## Germanium vacancies: maximum shift of a host atom and outward shift of the neighbours

The table below lists the maximum shift of a host atom and outward shift of the neighbours of 10 germanium vacancies, all calculated with PET-MAD-S 1.6 in UPET 0.3.1.

```
crystal     crystal structure                                                     defect  max. shift of a host atom (Å)  mean outward shift of neighbours (Å)
GeP                         –          Ge vacancy (site 3 of 3), sheet, cell of 35 atoms                            2.2                                 -0.66
Si7Ge                      R3                               Ge vacancy, cell of 31 atoms                            1.2                                 -0.44
Si4Ge3Sn                 Pmm2       Ge vacancy (next to 2 Ge and 2 Sn), cell of 31 atoms                            0.5                                 -0.36
SiGe4                    C2/m                 Ge vacancy (site 4 of 4), cell of 29 atoms                            0.5                                 -0.38
Ge2SnTe3                   Cm                 Ge vacancy (site 1 of 2), cell of 23 atoms                            0.4                                  0.08
GeSn2Te2Se               P3m1                               Ge vacancy, cell of 23 atoms                            0.4                                  0.07
TiPdGe                  P-62m       Ge vacancy (next to 6 Pd and 3 Ti), cell of 26 atoms                            0.4                                 -0.18
WSiGe                      Cm  Ge vacancy (next to 2 Ge, 3 Si and 5 W), cell of 35 atoms                            0.3                                 -0.07
Si3Ge3N8                 R-3m                 Ge vacancy (4-fold site), cell of 27 atoms                            0.2                                  0.18
LaTiGe2                  Cmcm                 Ge vacancy (5-fold site), cell of 31 atoms                            0.1                                 -0.02
```

Broadly speaking, the outward shift of the neighbours falls as the maximum shift of a host atom rises, though there are some exceptions. The Ge vacancy in Ge2SnTe3 goes against this. Its maximum shift of a host atom is larger than that of the Ge vacancy in WSiGe (0.4 Å against 0.3 Å), yet its outward shift of the neighbours is larger (0.08 Å against -0.07 Å). Of the crystals in the table, the Ge vacancy in GeP has the largest maximum shift of a host atom (2.2 Å) and the Ge vacancy in LaTiGe2 has the smallest maximum shift of a host atom (0.1 Å).